A look at Poisson's ratio, Young's modulus, lattice parameter a and Drude plasma energy in crystals with the bcc structure

For 6 crystals with the bcc structure, we calculated the Poisson's ratio, Young's modulus, lattice parameter a and Drude plasma energy. The calculations used PBEsol and were carried out in GPAW.

| crystal | Poisson's ratio | Young's modulus (GPa) | a (Å) | Drude plasma energy (eV) |
|---|---|---|---|---|
| Ba | 0.2190 | 15.6 | 4.8890 | 3.027 |
| W | 0.2905 | 408.7 | 3.1539 | 7.787 |
| Mo | 0.3044 | 330.4 | 3.1283 | 8.807 |
| Na | 0.3405 | 7.6 | 4.1698 | 6.025 |
| Li | 0.3586 | 11.7 | 3.4441 | 6.698 |
| Tl | 0.4082 | 20.9 | 3.8358 | 8.845 |

Tl has the highest Drude plasma energy in the table. The lowest belongs to Ba. As a rule, the lattice parameter a is smaller where the Drude plasma energy is higher. Tl and W go against this tendency. Tl has the higher Drude plasma energy, 8.845 eV against 7.787 eV. Yet its lattice parameter a is larger, 3.8358 Å against 3.1539 Å. The Drude plasma energy of Mo is 8.807 eV, and that of Tl is 8.845 eV. These are nearly the same. The lattice parameter a, 3.1283 Å against 3.8358 Å, is clearly not.